Crystals of four elements and their bulk modulus, lattice thermal conductivity at 300 K and maximum zone-centre phonon frequency without LO shift

This table lists bulk modulus, lattice thermal conductivity at 300 K and maximum zone-centre phonon frequency without LO shift for 11 crystals of four elements, all calculated with PET-OMAD-S in UPET. One caveat: whether all of these crystals can be made is not something this kind of calculation shows, and some exist only on paper.

```
crystal      structure  bulk modulus (GPa)  lattice thermal conductivity at 300 K (W/(m K))  max. phonon at Γ, no LO shift (cm⁻¹)
Mg2ZnCd2Te5        R3m               39.04                                             4.29                                272.20
CdHgTeSe          Pmm2               44.77                                             0.81                                169.36
ZnAg2GeTe4         I-4               46.67                                             1.46                                211.24
ZnCdTeSe          Pmm2               49.48                                             5.37                                185.80
AlGa3Bi2As2       Cmm2               50.04                                             7.92                                314.31
ZnCdHgS3          Imm2               64.49                                             2.26                                295.48
CaCdC2O6           R-3               89.83                                             3.20                               1390.92
Ba2ZnWO6         Fm-3m              135.13                                             3.78                                803.35
Zn2GaIn3O8        R-3m              153.08                                            12.53                                602.69
MgGa2GeN4          I-4              167.47                                            71.36                                682.05
GaInB2N4           I-4              243.95                                            32.65                                845.00
```

The range of lattice thermal conductivity at 300 K runs from 0.81 W/(m K) for CdHgTeSe up to 71.36 W/(m K) for MgGa2GeN4. In most cases, a crystal with a higher bulk modulus also has a higher lattice thermal conductivity at 300 K. It doesn't hold for ZnCdHgS3 compared with Mg2ZnCd2Te5. Its bulk modulus is higher (64.49 GPa against 39.04 GPa), yet its lattice thermal conductivity at 300 K, at 2.26 W/(m K), is lower than that of Mg2ZnCd2Te5, at 4.29 W/(m K). CaCdC2O6 and ZnCdTeSe don't follow it either: CaCdC2O6 has the higher bulk modulus, 89.83 GPa to 49.48 GPa for ZnCdTeSe, but a lattice thermal conductivity at 300 K of 3.20 W/(m K), which is lower than the 5.37 W/(m K) of ZnCdTeSe. Of the crystals listed, 4 contain gallium. Their lattice thermal conductivity at 300 K averages 31.11 W/(m K), against 3.02 W/(m K) for the remaining ones.